Crystals of four elements: longitudinal speed of sound and Young's modulus

For 11 crystals of four elements, longitudinal speed of sound and Young's modulus were calculated with VASP at the LDA level, and the results are collected below.

| crystal | longitudinal speed of sound (km/s) | Young's modulus (GPa) |
|---|---|---|
| YSc2InN4 (Pmm2) | 7.906 | 322.44 |
| Ba4Zr3HfO12 (Im-3m) | 6.795 | 266.74 |
| AlGaIn2N4 (Pm) | 6.680 | 209.41 |
| Ti2NiPtGe2 (P-4m2) | 5.631 | 202.63 |
| Al6Sb2As3P (Pmm2) | 5.586 | 93.70 |
| Y4AsPS3 (P-6m2) | 5.245 | 88.17 |
| MgZnGe2As4 (I-4) | 4.768 | 82.99 |
| Ga2In2SbAs3 (Amm2) | 4.256 | 80.15 |
| Ba6GeSnO2 (Fm-3m) | 3.772 | 70.38 |
| Sc2ZnSe2S2 (Cmm2) | 3.678 | 26.12 |
| GaInAg2Te4 (Fmm2) | 3.431 | 43.02 |

For Young's modulus, the range runs from 26.12 GPa for Sc2ZnSe2S2 up to 322.44 GPa for YSc2InN4. Where the Young's modulus is higher, the longitudinal speed of sound is usually higher too. Against this trend, GaInAg2Te4 has a higher Young's modulus than Sc2ZnSe2S2 (43.02 GPa and 26.12 GPa), but its longitudinal speed of sound of 3.431 km/s is lower than the 3.678 km/s of Sc2ZnSe2S2.